The entries of the following table give the density and volume per atom of 11 crystals of space group P-3m1, as computed with PET-OMat-S+D3(BJ) in UPET. Of the quantities in the table, the mean atomic mass is the one that follows from the formula rather than from a calculation.

| crystal | density (g/cm³) | volume per atom (Å³) | mean atomic mass (u) |
|---|---|---|---|
| BiTe | 8.248 | 33.880 | 168.29 |
| BiSe | 8.185 | 29.209 | 143.98 |
| HfSn3Se8 | 6.331 | 25.495 | 97.20 |
| Lu2O3 | 10.665 | 12.392 | 79.59 |
| La2SeO2 | 6.339 | 20.369 | 77.76 |
| AsSe | 5.715 | 22.360 | 76.95 |
| Sn5Se2S8 | 4.823 | 23.136 | 67.20 |
| Zr3HfS8 | 4.510 | 21.742 | 59.05 |
| NiO2 | 5.026 | 9.988 | 30.23 |
| Mg2SiO4 | 3.187 | 10.472 | 20.10 |
| MgBe2N2 | 3.128 | 7.469 | 14.07 |

On the whole, the mean atomic mass follows the density, with crystals of higher density mostly showing a higher mean atomic mass. A counterexample is provided by Lu2O3, whose density of 10.665 g/cm³ is higher than the 8.185 g/cm³ of BiSe, while its mean atomic mass of 79.59 u is lower than that of BiSe, which is 143.98 u. Why is BiSe less dense than Lu2O3, when its atoms are heavier? The explanation lies in the volumes: each atom of BiSe occupies 29.209 Å³, each atom of Lu2O3 only 12.392 Å³, and since density is mean atomic mass over volume per atom, this difference decides the outcome. The density ranges from 3.128 g/cm³ for MgBe2N2 to 10.665 g/cm³ for Lu2O3.